# Gap between filled and empty levels, substitution energy, maximum atomic spin moment and change in volume per atom of point defects in crystals that contain zirconium, a worked exercise

The table below lists the gap between filled and empty levels, substitution energy, maximum atomic spin moment and change in volume per atom of 8 point defects in crystals that contain zirconium, all calculated with r2SCAN in the unnamed plane-wave code.

| crystal | crystal structure | defect | gap between filled and empty levels (eV) | substitution energy (eV) | max. spin moment of an atom (μB) | change in volume (%) |
|---|---|---|---|---|---|---|
| ZrHf3O8 | P-42m | Y-doped, cell of 48 atoms | 0.000 | 2.59 | 0.0 | 1.0 |
| BaZrO3 | I4/mcm | Y-doped, cell of 40 atoms | 0.000 | 3.25 | 0.1 | 1.7 |
| ZrO2 | P2_1/c | Cd-doped, cell of 24 atoms | 0.051 | 11.43 | 0.5 | 1.5 |
| ZrSiO4 | I4_1/amd | B-doped, cell of 48 atoms | 0.295 | 4.23 | 0.2 | −1.2 |
| ZrHfSi2O8 | I-4m2 | B-doped, cell of 48 atoms | 0.296 | 4.26 | 0.2 | −1.2 |
| ZrZnN2 | P3m1 | Ge-doped, cell of 36 atoms | 0.456 | 4.17 | 0.3 | 3.1 |
| ZrP2S6 | P4_2/m | Pb-doped, cell of 36 atoms | 0.782 | 2.59 | 0.4 | 6.5 |
| ZrHfSiGeO8 | I-4 | Nb-doped, cell of 48 atoms | 1.376 | 3.51 | 0.5 | −0.5 |

Crystals with a larger maximum atomic spin moment tend, on the whole, to have a larger gap between filled and empty levels as well. Compare Cd-doped ZrO2 with Ge-doped ZrZnN2: Cd-doped ZrO2 has the larger maximum atomic spin moment, 0.5 μB as against 0.3 μB, and yet its gap between filled and empty levels (0.051 eV) is smaller than that of Ge-doped ZrZnN2 (0.456 eV).

Each defect is neutral, and its energy is given for atoms exchanged with the pure elements.